We calculated the volume per atom and density of 6 crystals with the hcp structure. The method was PBEsol+rVV10, and the program was Quantum ESPRESSO. The results are in the table.

| crystal | volume per atom (Å³) | density (g/cm³) |
|---|---|---|
| Ag | 16.02 | 11.18 |
| Rh | 13.31 | 12.84 |
| In | 24.28 | 7.85 |
| V | 13.06 | 6.48 |
| Ir | 13.87 | 23.01 |
| Co | 10.19 | 9.60 |

The density ranged from 6.48 g/cm³ for V to 23.01 g/cm³ for Ir. In these crystals, the volume per atom did not follow the density in any clear way. Mean atomic mass in u, divided by volume per atom in Å³, gives density. Times 1.6605, it comes out in g/cm³.